The longitudinal speed of sound, maximum zone-centre phonon frequency without LO shift, elastic constant C33 and elastic constant C11 of crystals of four elements from calculation

For 18 crystals of four elements I computed the longitudinal speed of sound, maximum zone-centre phonon frequency without LO shift, elastic constant C33 and elastic constant C11 with PET-MAD-S 1.6. The calculations were carried out in UPET, and the table summarizes the results.

| crystal | longitudinal speed of sound (km/s) | max. phonon at Γ, no LO shift (cm⁻¹) | C33 (GPa) | C11 (GPa) |
|---|---|---|---|---|
| VWCN (P3m1) | 6.36 | 674.1 | 437 | 419 |
| Cd3PtTeSe3 (P4/mmm) | 3.68 | 175.3 | 152 | 136 |
| HfTi2CN2 (P3m1) | 7.53 | 629.9 | 423 | 464 |
| ZrHf2TiN4 (I-4m2) | 6.33 | 548.0 | 512 | 520 |
| CdPb3Te2Se2 (R3m) | 2.91 | 147.2 | 60 | 64 |
| HfTiSiN (R3m) | 5.96 | 558.4 | 332 | 267 |
| HfNbCN (P4/mmm) | 6.45 | 596.4 | 530 | 459 |
| GaInBiAs (R3m) | 3.56 | 233.8 | 94 | 87 |
| Nb4Al2CN (P-3m1) | 7.09 | 628.2 | 295 | 314 |
| K2Ag2TeSe (P4mm) | 3.09 | 139.0 | 44 | 54 |
| Ga4Sb2AsP (P-42m) | 4.53 | 312.9 | 92 | 91 |
| Cu2AgPSe4 (I-42m) | 4.00 | 353.7 | 71 | 83 |
| AlInSbAs (R3m) | 4.19 | 315.4 | 100 | 92 |
| Zr4Al2CN (P-3m1) | 6.81 | 586.1 | 224 | 258 |
| TiNb3WC5 (R3m) | 7.30 | 627.3 | 413 | 451 |
| LaSc2S4Cl (P4/mmm) | 5.27 | 334.4 | 77 | 89 |
| Cs2TiAg2Te4 (P4_2/mcm) | 2.53 | 277.6 | 27 | 38 |
| Sc3AlGa2N6 (P3m1) | 7.68 | 745.0 | 231 | 261 |

Crystals with a higher longitudinal speed of sound tend to have a higher maximum zone-centre phonon frequency without LO shift as well, although the trend is not strict. This does not hold for TiNb3WC5 and VWCN. Although TiNb3WC5 has the higher longitudinal speed of sound (7.30 km/s against 6.36 km/s), its maximum zone-centre phonon frequency without LO shift (627.3 cm⁻¹) is lower than that of VWCN (674.1 cm⁻¹). A further exception is found for Cd3PtTeSe3 and Cs2TiAg2Te4: Cd3PtTeSe3 has the higher longitudinal speed of sound (3.68 km/s against 2.53 km/s), yet its maximum zone-centre phonon frequency without LO shift of 175.3 cm⁻¹ is lower than the 277.6 cm⁻¹ of Cs2TiAg2Te4. Of the crystals in the table, 8 contain nitrogen. Their maximum zone-centre phonon frequency without LO shift averages 620.8 cm⁻¹, against 291.7 cm⁻¹ for all others.